None of the numbers in this table were measured. They are the outward shift of the neighbours and maximum shift of a host atom of 12 point defects in crystals that contain oxygen, computed with SevenNet-l3i5+D3(BJ) in SevenNet.

```
crystal          crystal structure                                       defect  mean outward shift of neighbours (Å)  max. shift of a host atom (Å)
HfO2                        Pca2_1                 Hf vacancy, cell of 23 atoms                                  0.23                           0.72
Ta3NbO10                        Pm   O vacancy (site 7 of 10), cell of 27 atoms                                  0.68                           0.68
LaAs3O9                     C222_1    O vacancy (site 1 of 5), cell of 25 atoms                                 −0.29                           0.66
La2Ti2SiO9                    C2/m    O vacancy (site 1 of 7), cell of 27 atoms                                 −0.29                           0.59
Al2CdSnO6                    P-3m1   O vacancy (next to 1 Al), cell of 29 atoms                                  0.56                           0.57
HfSiO4                    I4_1/amd          Si-on-Hf antisite, cell of 36 atoms                                 −0.05                           0.40
SiO2                            Cm  O vacancy (site 13 of 14), cell of 35 atoms                                 −0.31                           0.34
MnCr2O4                     spinel                 Cr vacancy, cell of 27 atoms                                  0.19                           0.24
SiGeN2O                         Cm          Si-on-Ge antisite, cell of 30 atoms                                 −0.10                           0.18
Ba3Sr2Ta2Nb2O15               P3m1    O vacancy (site 2 of 5), cell of 23 atoms                                  0.07                           0.18
NbBO4                     I4_1/amd                  B vacancy, cell of 35 atoms                                  0.12                           0.12
Mg4ZnO5                       R-3m   Mg vacancy (site 1 of 2), cell of 39 atoms                                  0.10                           0.11
```

There is no evident pattern connecting the maximum shift of a host atom with the outward shift of the neighbours among these crystals. No crystal here exceeds the Hf vacancy in HfO2 in maximum shift of a host atom, which reaches 0.72 Å, and none falls below the Mg vacancy in Mg4ZnO5, at 0.11 Å.